For 7 crystals that contain oxygen, the band gap and effective electron mass listed here were obtained from calculations with LDA, carried out in GPAW 26.7.0. The crystal structures had previously been relaxed with PBE, and these calculations were made on the relaxed structures. Unlike the other columns, the mean atomic mass requires no calculation, being fixed by the formula.

| crystal | structure | band gap (eV) | electron mass (mₑ) | mean atomic mass (u) |
|---|---|---|---|---|
| Li2AlGaO4 | C2/m | 4.49 | 0.5 | 22 |
| Sn2CO6 | C222 | 1.40 | 0.5 | 38 |
| SrHfO3 | cubic perovskite | 3.58 | 0.5 | 63 |
| SnO2 | P6_322 | 1.82 | 0.5 | 50 |
| ScBi3Se2O4 | Amm2 | 1.09 | 0.5 | 89 |
| InAgW2O8 | I-4 | 0.73 | 0.7 | 60 |
| Sc3BiSe2O4 | Amm2 | 0.82 | 0.8 | 57 |

- Crystals with a larger band gap tend, on the whole, to have a smaller effective electron mass.
- Compare Sc3BiSe2O4 and InAgW2O8: the band gap is larger for Sc3BiSe2O4 (0.82 eV against 0.73 eV), whereas the effective electron mass of Sc3BiSe2O4 is larger (0.8 mₑ against 0.7 mₑ). This does not follow the tendency.
- At the upper end of the range in band gap stands Li2AlGaO4, with 4.49 eV. At the lower end stands InAgW2O8, with 0.73 eV.